### Computed formation energy, Young's modulus, transverse speed of sound and Poisson's ratio for crystals that contain titanium

Listed below are the formation energy, Young's modulus, transverse speed of sound and Poisson's ratio of 15 crystals that contain titanium, as calculated with PBEsol using the unnamed code.

| crystal | formation energy (eV/atom) | Young's modulus (GPa) | transverse speed of sound (km/s) | Poisson's ratio |
|---|---|---|---|---|
| TiIrSi2 (Pmmm) | -0.610 | 101.5 | 2.0 | 0.417 |
| TiAlAg2 (P4mm) | -0.170 | 127.8 | 2.5 | 0.324 |
| Ti3Al2W3 (R32) | -0.158 | 184.8 | 2.6 | 0.332 |
| TiCrSb2 (P-3m1) | -0.191 | 132.8 | 2.7 | 0.276 |
| Ti2TaMoSi4 (Pmm2) | -0.465 | 146.3 | 2.8 | 0.358 |
| ZrTi2Zn3N6 (P31m) | -0.947 | 163.6 | 3.2 | 0.361 |
| Ti3TaMn4 (C2/m) | -0.295 | 237.8 | 3.2 | 0.315 |
| TiZn3NiSiO8 (R3m) | -1.939 | 172.1 | 3.4 | 0.351 |
| TiIrO4 (Cmmm) | -1.940 | 265.8 | 3.5 | 0.330 |
| HfTiO4 (I4_1md) | -3.290 | 266.7 | 3.8 | 0.298 |
| ZrTiN (Pmn2_1) | -1.368 | 267.8 | 4.1 | 0.274 |
| TiAl6W (Cmmm) | -0.298 | 251.2 | 4.4 | 0.189 |
| Zr2TiMoN4 (P3m1) | -1.239 | 361.9 | 4.4 | 0.277 |
| TiO2 (rutile) | -3.114 | 289.0 | 5.1 | 0.289 |
| Ti2VCN2 (P3m1) | -1.416 | 508.2 | 6.1 | 0.221 |

The Poisson's ratio is highest for TiIrSi2 (0.417) and lowest for TiAl6W (0.189). Where the transverse speed of sound is higher, the Poisson's ratio is mostly lower. An exception to this trend is TiIrO4: its transverse speed of sound is higher than that of TiCrSb2 (3.5 km/s vs 2.7 km/s), yet its Poisson's ratio is higher (0.330 vs 0.276). The tendency is also not followed by ZrTi2Zn3N6 and TiAlAg2. A higher transverse speed of sound is computed for ZrTi2Zn3N6 (3.2 km/s) than for TiAlAg2 (2.5 km/s), whereas the Poisson's ratio of ZrTi2Zn3N6, 0.361, is higher than that of TiAlAg2, 0.324.